**Results for crystals of space group R3m: mean nearest-neighbour distance, density of states near the Fermi level and density**

Calculations with rev-vdW-DF2 in VASP gave the mean nearest-neighbour distance, density of states near the Fermi level and density of 12 crystals of space group R3m, which are listed in the table.

| crystal | mean nearest-neighbour distance (Å) | DOS within 0.2 eV of the Fermi level (states/eV per atom) | density (g/cm³) |
|---|---|---|---|
| GaB4As5 | 2.111 | 0.1 | 5.21 |
| InB4As5 | 2.139 | 0.2 | 5.28 |
| Si4GeC3 | 1.957 | 0.2 | 3.41 |
| Ti2Si3C5 | 1.813 | 0.3 | 3.48 |
| TaSi4Ge3C2 | 2.161 | 0.3 | 5.51 |
| TiNbCN | 2.161 | 0.4 | 6.61 |
| GaSnBiTe4 | 3.014 | 0.4 | 6.92 |
| ZrSi4Ge3C2 | 2.142 | 0.4 | 4.52 |
| MnGe2Te4 | 2.763 | 0.4 | 6.30 |
| GaMo2C | 2.270 | 0.5 | 8.65 |
| PdPtSe2 | 2.459 | 0.6 | 9.69 |
| TiMnSe3 | 2.536 | 0.7 | 5.48 |

Of all entries, GaSnBiTe4 gave the largest mean nearest-neighbour distance (3.014 Å) and Ti2Si3C5 the smallest (1.813 Å). A higher density tended to go with a larger mean nearest-neighbour distance. Against this, TiNbCN had a higher density than TiMnSe3 (6.61 g/cm³ and 5.48 g/cm³), while its mean nearest-neighbour distance was smaller (2.161 Å and 2.536 Å).